## Point defects in crystals that contain magnesium: change in volume per atom and distance to the site's neighbours

We calculated change in volume per atom and distance to the site's neighbours for 10 point defects in crystals that contain magnesium with MACE-MPA-0, using MACE. The table gives the results.

\begin{tabular}{lrrrr}
\hline
crystal & crystal structure & defect & change in volume (\%) & mean distance to neighbours (Å) \\
\hline
MgSnAsP & I2\_12\_12\_1 & Te-doped, cell of 32 atoms & 1.12 & 2.8432 \\
MgCo2 & P6\_3/mmc & Pt-doped, cell of 36 atoms & 1.42 & 2.5571 \\
Mg2Hg2TeSe3 & P3m1 & As-doped, cell of 32 atoms & -1.38 & 2.5496 \\
MgZn2S3 & R3m & In-doped, cell of 48 atoms & 0.60 & 2.5021 \\
MgS & P6\_3mc & Cu-doped, cell of 32 atoms & -0.46 & 2.3757 \\
Mg5ZnO6 & Amm2 & 10\% Li & 0.11 & 2.1231 \\
MgTiB2O6 & R-3 & Zr-doped, cell of 40 atoms & 2.26 & 2.1159 \\
Mg2Pd3O8 & P6\_3mc & Ir-doped, cell of 26 atoms & 0.60 & 2.0066 \\
MgZnO2 & Cm & 5.56\% N & 0.47 & 1.9855 \\
MgGeN2 & P3m1 & Sb-doped, −0.5\% biaxial strain in the (0001) plane, cell of 36 atoms & 1.09 & 1.9402 \\
\hline
\end{tabular}

No clear link between the change in volume per atom and the distance to the site's neighbours appears here. Of the crystals listed, Zr-doped MgTiB2O6 has the largest change in volume per atom (2.26 %) and As-doped Mg2Hg2TeSe3 the smallest change in volume per atom (-1.38 %).